## Maximum atomic spin moment, substitution energy and gap between filled and empty levels across point defects in crystals that contain magnesium

The table below lists the maximum atomic spin moment, substitution energy and gap between filled and empty levels of 6 point defects in crystals that contain magnesium, all calculated with HSE06 in VASP 6.6.1.

```
crystal,crystal structure,defect,max. spin moment of an atom (μB),substitution energy (eV),gap between filled and empty levels (eV)
MgSiN2,Pna2_1,"Ge-doped, cell of 32 atoms",0.327,7.1,1.33
MgO,rock salt,"Ga-doped, cell of 32 atoms",0.426,5.1,0.51
MgMoO4,C2/m,"V-doped, cell of 24 atoms",0.475,0.9,1.85
BaMgF4,Cmc2_1,"Cu-doped, cell of 24 atoms",0.832,5.5,4.89
MgTe,wurtzite,"Ti-doped, cell of 48 atoms",1.633,0.8,2.40
MgSe,zinc blende,"Mn-doped, cell of 54 atoms",4.495,0.7,3.42
```

There is a general tendency for the gap between filled and empty levels to be larger when the maximum atomic spin moment is larger, but it is a tendency, not a strict rule. Ga-doped MgO and Ge-doped MgSiN2 go against the trend. The maximum atomic spin moment is larger for Ga-doped MgO (0.426 μB versus 0.327 μB), but the gap between filled and empty levels of Ga-doped MgO (0.51 eV) is smaller than that of Ge-doped MgSiN2 (1.33 eV). In this set, Cu-doped BaMgF4 has the largest gap between filled and empty levels, 4.89 eV, and Ga-doped MgO the smallest, 0.51 eV.

The defects are neutral, and their energies are for atoms exchanged with the pure elements.